Using VASP with LAK, the Fermi velocity, mean nearest-neighbour distance and density were calculated for 18 crystals that contain aluminium, and the results are collected below. The values of mean atomic mass derive from the composition, not from the calculations.

```
crystal	structure	mean Fermi velocity (×10⁵ m/s)	mean nearest-neighbour distance (Å)	density (g/cm³)	mean atomic mass (u)
AlAuTe2	P-3m1	5.2	2.92	7.65	120
Al2Au	antifluorite	11.3	2.61	7.57	84
TiAl2Pt	P4/mmm	4.3	2.70	7.96	74
TaAl3	I4/mmm	3.5	2.73	6.84	65
TaAl3	Cmmm	6.0	2.74	6.62	65
AlNi2Ag	F-43m	5.5	2.60	7.76	63
Ti2AlMo	Heusler	3.3	2.78	5.51	55
AlCu3	Pmmm	10.5	2.57	7.11	54
AlGaCo2	P4/mmm	2.4	2.48	7.59	54
AlNi3	Fm-3m	3.0	2.46	7.35	51
VAlNi2	Heusler	2.6	2.52	6.59	49
TiAl2Co	P4/mmm	3.3	2.56	4.78	40
TiAl	WC type	3.2	2.86	3.67	37
Li2AlPd	F-43m	9.0	2.65	4.26	37
Al3Cu	C2/m	11.5	2.69	4.03	36
TiAl3	I4/mmm	5.1	2.72	3.38	32
AlP	rock salt	6.2	2.52	3.01	29
BeAl	WC type	12.6	2.55	2.37	18
```

Of all entries, the density is highest for TiAl2Pt, at 7.96 g/cm³, and lowest for BeAl, at 2.37 g/cm³. As a rule, though not without exception, the crystals with a higher density also show a higher mean atomic mass. The tendency does not hold for AlGaCo2 and TaAl3 (I4/mmm). Although AlGaCo2 has a higher density (7.59 g/cm³, against 6.84 g/cm³ for TaAl3 (I4/mmm)), its mean atomic mass of 54 u is lower than the 65 u of TaAl3 (I4/mmm). Although the atoms of TaAl3 (I4/mmm) are heavier, it is the less dense of the two. This follows entirely from the volume per atom, which is 15.883 Å³ for TaAl3 (I4/mmm) against 11.740 Å³ for AlGaCo2. The comparison of AlNi2Ag with Al2Au yields a further exception. Of the two, AlNi2Ag has the higher density, 7.76 g/cm³ as opposed to 7.57 g/cm³. Its mean atomic mass, however, is lower: 63 u for AlNi2Ag against 84 u for Al2Au. For the 3 crystals that contain nickel, the density averages 7.23 g/cm³. The remaining crystals average 5.49 g/cm³.